Calculations with PBEsol in the unnamed plane-wave code gave the band gap, mean nearest-neighbour distance, electron affinity and surface energy shown here for 9 films with (010) faces.

```
crystal           crystal structure    film  band gap (eV)  mean nearest-neighbour distance (Å)  electron affinity (eV)  surface energy (J/m²)
Sc2TiSiO7(010)                   Cm   8.7 Å          3.908                                1.770                    2.50                   1.26
LaTaO4(010)                    P2/c  17.0 Å          3.837                                1.987                    2.99                   0.65
Cd4PbS5(010)                   C2/m   3.9 Å          1.794                                2.480                    3.74                   0.40
Ga4CdBi4S(010)                  R3m   8.9 Å          0.491                                2.619                    3.86                   0.35
CdSiN2(010)                  Pna2_1   6.7 Å          1.486                                1.816                    4.24                   1.86
AlGaIn2As3P(010)                 Cm  10.3 Å          0.827                                2.445                    4.28                   0.67
ZnCd2Hg2S5(010)                  Cm   6.1 Å          1.419                                2.399                    4.33                   0.39
AlGaIn4As6(010)                  Cm  18.9 Å          0.515                                2.516                    4.34                   0.58
LiTa2AgTe6(010)                C2/m   3.7 Å          0.510                                2.719                    4.84                   0.53
```

Sc2TiSiO7(010) has the smallest electron affinity in the table, at 2.50 eV. The largest electron affinity, 4.84 eV, is found for LiTa2AgTe6(010). Crystals with a larger band gap tend to have a smaller electron affinity. The tendency does not hold in every case. Compare ZnCd2Hg2S5(010) and Ga4CdBi4S(010): the former has the larger band gap (1.419 eV against 0.491 eV), but its electron affinity is larger (4.33 eV against 3.86 eV).